**Computed change in volume per atom and distance to the site's neighbours of point defects in crystals that contain copper**

Calculations with r2SCAN+D3(BJ)-ATM, run in the unnamed code, gave the change in volume per atom and distance to the site's neighbours of 9 point defects in crystals that contain copper, which are listed in the table.

```
crystal   crystal structure                      defect  change in volume (%)  mean distance to neighbours (Å)
CuGe2As3                 Cc  Al-doped, cell of 36 atoms                  -0.3                            2.444
CuSbS2                 Pnma                    12.5% Ti                   0.4                            2.415
CaCuAs             P6_3/mmc  Ge-doped, cell of 24 atoms                   0.6                            2.367
Cu2O                  Pn-3m  Bi-doped, cell of 24 atoms                   6.1                            2.334
AlCu2BS4                I-4  Zn-doped, cell of 32 atoms                   0.3                            2.292
CaCu2O3                Pmmn  Bi-doped, cell of 48 atoms                   2.7                            2.237
Cu2PdO4              I4_1/a   P-doped, cell of 28 atoms                   2.9                            2.205
LaCuO3                 R-3c  Cl-doped, cell of 40 atoms                   3.5                            2.160
Cu4O3              I4_1/amd   P-doped, cell of 28 atoms                   4.8                            2.104
```

Across the table, the distance to the site's neighbours was generally smaller for crystals whose change in volume per atom was larger. Comparing Bi-doped Cu2O with P-doped Cu2PdO4 went against the tendency: the change in volume per atom of Bi-doped Cu2O was larger (6.1 % against 2.9 %), yet its distance to the site's neighbours was larger (2.334 Å against 2.205 Å). Ge-doped CaCuAs and Zn-doped AlCu2BS4 were a further exception: Ge-doped CaCuAs had the larger change in volume per atom of the two (0.6 % against 0.3 %), yet its distance to the site's neighbours was larger than that of Zn-doped AlCu2BS4 (2.367 Å against 2.292 Å). A mean distance to the site's neighbours of 2.208 Å was found for the 5 crystals that contain oxygen, and one of 2.380 Å for all others. Of the crystals in the table, Al-doped CuGe2As3 had the largest distance to the site's neighbours, at 2.444 Å, and P-doped Cu4O3 the smallest distance to the site's neighbours, at 2.104 Å.